# Electron affinity and band gap of films that contain cadmium

VASP 6.6.1 calculations at the HSE06+D3(BJ) level gave the electron affinity and band gap of the 6 films that contain cadmium listed here. Before these calculations, each structure was relaxed with r2SCAN.

```
crystal         crystal structure    film  electron affinity (eV)  band gap (eV)
ZnCdO2(11-20)                P3m1  10.1 Å                     4.6           2.02
CdHgSeS(11-20)                R3m   8.6 Å                     4.3           1.89
Cd2PCl(11-20)                 R3m  10.8 Å                     3.7           1.65
CdO(110)              zinc blende  10.8 Å                     5.0           1.50
CdGeAs2(110)                I-42d   8.4 Å                     4.1           1.24
CdSnAs2(110)                I-42d   6.5 Å                     4.5           0.88
```

The electron affinity ranges from 3.7 eV for Cd2PCl(11-20) to 5.0 eV for CdO(110). There is no evident relation between electron affinity and band gap in these data.